Computed change in volume per atom, maximum gap near the Fermi level and distance to the site's neighbours for gold-doped crystals that contain sulfur

I computed the change in volume per atom, maximum gap near the Fermi level and distance to the site's neighbours for 17 gold-doped crystals that contain sulfur with r2SCAN, using the unnamed plane-wave code, and collect the results in the following table.

```
crystal      crystal structure                      defect  change in volume (%)  max. gap near the Fermi level (eV)  mean distance to neighbours (Å)
ZnCd3Te2S2                Cmm2  Au-doped, cell of 32 atoms                  0.42                               0.818                            2.631
ZnGa2S4                  P-42m  Au-doped, cell of 28 atoms                  1.48                               1.924                            2.450
Pb7Se2S5                   P-1  Au-doped, cell of 28 atoms                 -1.38                               0.738                            2.978
CdCuAgSiS4                 I-4  Au-doped, cell of 32 atoms                 -0.71                               1.155                            2.508
Cu2AgPS4                Pmn2_1  Au-doped, cell of 32 atoms                  2.11                               1.619                            2.631
Mg2CdSeS2               Cmc2_1  Au-doped, cell of 36 atoms                  0.01                               1.891                            2.575
ZnS                        R3m  Au-doped, cell of 30 atoms                  0.83                               2.137                            2.454
Rb2MnS2                   Ibam  Au-doped, cell of 30 atoms                  1.97                               1.864                            2.765
Mg3Zn3SeS5                P3m1  Au-doped, cell of 36 atoms                  0.63                               1.750                            2.537
Mg2Zn4Te3S3                 Cm  Au-doped, cell of 36 atoms                 -0.30                               1.078                            2.711
MgIn4HgS8                F-43m  Au-doped, cell of 56 atoms                 -0.54                               1.055                            2.473
AlCuHg2S4                  I-4  Au-doped, cell of 40 atoms                 -0.66                               0.402                            2.503
CdS                   wurtzite  Au-doped, cell of 36 atoms                 -0.62                               1.129                            2.490
CdHgS2                  Pna2_1  Au-doped, cell of 32 atoms                 -1.00                               0.505                            2.482
Cd6Se5S                     R3  Au-doped, cell of 24 atoms                 -0.89                               0.615                            2.585
ZnCd3SeS3                 Ima2  Au-doped, cell of 32 atoms                  0.73                               1.061                            2.510
Cu2ZnSnS4                I-42m  Au-doped, cell of 40 atoms                  1.36                               0.398                            2.588
```

I find the largest distance to the site's neighbours for Au-doped Pb7Se2S5 (2.978 Å) and the smallest for Au-doped ZnGa2S4 (2.450 Å). Knowing the maximum gap near the Fermi level of a crystal in this table tells me little about its distance to the site's neighbours.